Here the formation energy, bulk modulus, lattice parameter c and Debye temperature of 13 crystals of space group P31m that contain sulfur are shown. Each value was calculated in the unnamed plane-wave code, with PBEsol as the method.

| crystal | formation energy (eV/atom) | bulk modulus (GPa) | c (Å) | elastic Debye temperature (K) |
|---|---|---|---|---|
| Mg3Zn2CdSe3S3 | -1.0171 | 58.3 | 6.56 | 262 |
| Mg3ZnCd2Se3S3 | -0.9925 | 55.9 | 6.64 | 244 |
| Zn6Te3SeS2 | -0.5252 | 58.6 | 6.69 | 258 |
| ZnCd5SeS5 | -0.6507 | 61.6 | 6.70 | 226 |
| MgCd5SeS5 | -0.7545 | 58.6 | 6.73 | 220 |
| MgZn5Te3S3 | -0.5872 | 55.5 | 6.73 | 254 |
| AlGa2Ag3S6 | -0.5273 | 83.6 | 6.75 | 304 |
| Al2GaAg3S6 | -0.6336 | 84.3 | 6.75 | 329 |
| Cd6SeS5 | -0.6309 | 59.5 | 6.76 | 210 |
| Cd5HgSeS5 | -0.5580 | 59.3 | 6.77 | 199 |
| Cd6Se5S | -0.5793 | 53.3 | 6.97 | 185 |
| Cd6Te3SeS2 | -0.4617 | 47.3 | 7.18 | 172 |
| Cd6Te3Se2S | -0.4593 | 46.4 | 7.23 | 170 |

As a rule, crystals with a higher formation energy are seen to have a larger lattice parameter c as well, although there are exceptions. An exception to this tendency is formed by Zn6Te3SeS2 and Cd6SeS5. The formation energy of Zn6Te3SeS2 is higher (-0.5252 eV/atom against -0.6309 eV/atom), yet its lattice parameter c (6.69 Å) is smaller than that of Cd6SeS5 (6.76 Å).